## Calculated formation energy, density and mean nearest-neighbour distance of crystals that contain niobium

For 14 crystals that contain niobium, the formation energy, density and mean nearest-neighbour distance were calculated in SIESTA at the LDA level and are listed in the table.

```json
[
  {"crystal": "Sc2TaNbAg4 (Pmm2)", "formation energy (eV/atom)": 0.0745, "density (g/cm³)": 9.7, "mean nearest-neighbour distance (Å)": 2.814},
  {"crystal": "NbAl (R-3m)", "formation energy (eV/atom)": -0.0781, "density (g/cm³)": 6.0, "mean nearest-neighbour distance (Å)": 2.857},
  {"crystal": "NbBiTe4 (P-6m2)", "formation energy (eV/atom)": -0.1421, "density (g/cm³)": 7.9, "mean nearest-neighbour distance (Å)": 2.968},
  {"crystal": "Nb5SiC6 (P31m)", "formation energy (eV/atom)": -0.2435, "density (g/cm³)": 6.3, "mean nearest-neighbour distance (Å)": 2.024},
  {"crystal": "Nb3WC4 (Pm-3m)", "formation energy (eV/atom)": -0.4493, "density (g/cm³)": 9.9, "mean nearest-neighbour distance (Å)": 2.202},
  {"crystal": "NbMoTe2Se2 (Pm)", "formation energy (eV/atom)": -0.5476, "density (g/cm³)": 7.3, "mean nearest-neighbour distance (Å)": 2.621},
  {"crystal": "NbCo2MoSi2 (Pmn2_1)", "formation energy (eV/atom)": -0.7149, "density (g/cm³)": 8.1, "mean nearest-neighbour distance (Å)": 2.343},
  {"crystal": "Ta3Nb3P4N2 (P1)", "formation energy (eV/atom)": -1.0408, "density (g/cm³)": 9.8, "mean nearest-neighbour distance (Å)": 2.369},
  {"crystal": "Ta2NbMoS8 (P-6m2)", "formation energy (eV/atom)": -1.2873, "density (g/cm³)": 6.2, "mean nearest-neighbour distance (Å)": 2.433},
  {"crystal": "NbVCO (R3m)", "formation energy (eV/atom)": -1.4454, "density (g/cm³)": 7.1, "mean nearest-neighbour distance (Å)": 2.077},
  {"crystal": "Ta2NbN3 (P-6m2)", "formation energy (eV/atom)": -1.8027, "density (g/cm³)": 13.1, "mean nearest-neighbour distance (Å)": 2.199},
  {"crystal": "NbPb2O4 (I4/mmm)", "formation energy (eV/atom)": -2.1263, "density (g/cm³)": 9.3, "mean nearest-neighbour distance (Å)": 2.125},
  {"crystal": "TiNbO4 (I4_1/a)", "formation energy (eV/atom)": -3.2083, "density (g/cm³)": 5.7, "mean nearest-neighbour distance (Å)": 1.901},
  {"crystal": "ScNbSi2O8 (I-4m2)", "formation energy (eV/atom)": -3.3342, "density (g/cm³)": 4.4, "mean nearest-neighbour distance (Å)": 1.692}
]
```

The formation energy and the mean nearest-neighbour distance tend to rise together: where the formation energy is higher, the mean nearest-neighbour distance is usually larger. Compare Nb5SiC6 and Ta2NbMoS8: the formation energy of Nb5SiC6 is higher (-0.2435 eV/atom against -1.2873 eV/atom), while its mean nearest-neighbour distance of 2.024 Å is smaller than the 2.433 Å of Ta2NbMoS8.